Using GPAW 26.7.0 with PBE, we calculated the band gaps for 10 crystals of space group Fm-3m. The table shows what came out. The calculations start from structures that had already been relaxed with r2SCAN. Unlike the other columns, the mean atomic mass is not calculated here but taken from the formula.

```
crystal,band gap (eV),mean atomic mass (u)
K2SiF6,7.662,24.47
Cs2NaYF6,7.246,49.17
Li6VCl8,1.634,25.08
Li6VBr8,1.432,48.79
Li3Sb,0.673,35.65
K2CuSbCl6,0.620,47.62
Sr2AlBiO6,0.417,50.72
Li3Bi,0.343,57.45
K2CuSbBr6,0.262,74.29
K2CuSbI6,0.000,102.49
```

On the whole, the band gap goes down as the mean atomic mass goes up: where the mean atomic mass is higher, the band gap tends to be smaller. Cs2NaYF6 and Li3Sb go against this. Although Cs2NaYF6 has the higher mean atomic mass of the two, 49.17 u against 35.65 u, its band gap is larger, 7.246 eV against 0.673 eV. Replacing one element by heavier members of its group, K2CuSbCl6 0.620 eV, K2CuSbBr6 0.262 eV, K2CuSbI6 0.000 eV, lowers the band gap each time.